The following values of effective electron mass, effective hole mass and minimum direct gap for 10 crystals of three elements are calculated, not measured. The calculations used r2SCAN as implemented in VASP. The crystal structures were relaxed beforehand with PBEsol. Unlike the other columns, the mean atomic mass is fixed by the formula and was not calculated.

\begin{tabular}{lrrrrr}
\hline
crystal & structure & electron mass (mₑ) & mean atomic mass (u) & hole mass (mₑ) & minimum direct gap (eV) \\
\hline
In6AsP5 & C222 & 0.07 & 76.6 & 0.2 & 1.0 \\
NbBiO4 & Cmmm & 0.55 & 61.0 & 0.4 & 1.6 \\
AlIn2N3 & Cm & 0.13 & 49.8 & 0.4 & 1.0 \\
MgZn2Se3 & I-4m2 & 0.16 & 65.3 & 0.4 & 2.3 \\
ZrHfO4 & R-3m & 0.93 & 55.6 & 0.7 & 4.2 \\
AlBiO3 & R3m & 0.31 & 56.8 & 1.4 & 3.4 \\
ZrSiO4 & I4\_1/a & 3.80 & 30.6 & 1.5 & 4.9 \\
Mg3CdO4 & Cm & 0.33 & 31.2 & 2.3 & 2.1 \\
Hf3SiO8 & C2/m & 0.72 & 57.6 & 2.3 & 3.4 \\
LuPO4 & I4\_1/amd & 0.47 & 45.0 & 3.0 & 6.8 \\
\hline
\end{tabular}

Averaged over the 7 crystals that contain oxygen, the minimum direct gap is 3.8 eV, compared with 1.4 eV for the others. Crystals with a larger minimum direct gap generally have a larger effective hole mass as well, though not without exception. ZrHfO4 and Mg3CdO4 run against this trend. The minimum direct gap of ZrHfO4 is larger (4.2 eV versus 2.1 eV), while its effective hole mass is smaller (0.7 mₑ versus 2.3 mₑ).